## Films that contain germanium: calculated surface energy and work function

For 13 films that contain germanium I calculated the surface energy and work function with r2SCAN, running the calculations in the unnamed plane-wave code. The results are in the table that follows.

```
crystal	crystal structure	film	surface energy (J/m²)	work function (eV)
CoNiSiGe(001)	P2_1/m	17.6 Å	1.81	4.374
NiPdGe2(100)	Pmn2_1	14.3 Å	1.36	4.636
CoIrSiGe(100)	P2_1	13.8 Å	1.65	4.599
LaNi2Ge2(100)	I4/mmm	4.2 Å	1.31	3.896
Ru2SiGe(100)	P2_1	9.6 Å	1.95	4.628
LuNi2Ge2(100)	I4/mmm	4.0 Å	1.48	4.571
WGe(001)	P2_13	5.0 Å	1.58	4.596
ZrPtGe2(100)	Pmn2_1	6.1 Å	1.32	4.435
CoGe(010)	C2/m	9.3 Å	1.75	4.887
PdPtSiGe(010)	Pmc2_1	12.2 Å	1.61	4.280
Pt2SiGe(100)	Pmma	7.5 Å	0.72	5.007
HfNiGe(110)	half-Heusler	10.2 Å	2.39	4.164
TiSiGe(100)	C2/c	6.4 Å	1.69	4.310
```

There is no clear tendency linking the work functions and the surface energies of these crystals.